Below, the table shows the mean nearest-neighbour distances of 13 crystals that contain lithium, as we calculate them with PET-OMAD-S in UPET 0.3.1. The column for mean atomic mass needs no calculation, since the formula alone determines it.

```
crystal     structure  mean atomic mass (u)  mean nearest-neighbour distance (Å)
Li6AlIn5         P3m1                  53.6                                2.856
Li2AgSb         F-43m                  60.9                                2.836
LiAlS2          I-42d                  24.5                                2.299
Li3Ag2         P4/mmm                  47.3                                2.717
Na2LiRh3O6       C2/m                  38.1                                2.112
Li2BC2         I4/mmm                   9.7                                1.726
Li3N           P6/mmm                   8.7                                2.001
LiGaInPt        F-43m                  96.6                                2.736
LiGaTe2         I-42d                  83.0                                2.649
LiCuSb         P6_3mc                  64.1                                2.615
LiZnPt6        P4/mmm                 155.3                                2.709
LiBe2CdGe      P4/nmm                  42.0                                2.507
LiY3Mg3Ag2       Amm2                  62.5                                2.899
```

Crystals with a higher mean atomic mass tend to have a larger mean nearest-neighbour distance as well. Compared with Li6AlIn5, LiGaTe2 goes against the trend. It has a higher mean atomic mass, 83.0 u instead of 53.6 u, and still its mean nearest-neighbour distance of 2.649 Å is smaller than the 2.856 Å of Li6AlIn5. The largest mean nearest-neighbour distance we find is that of LiY3Mg3Ag2, 2.899 Å, and the smallest mean nearest-neighbour distance is that of Li2BC2, 1.726 Å.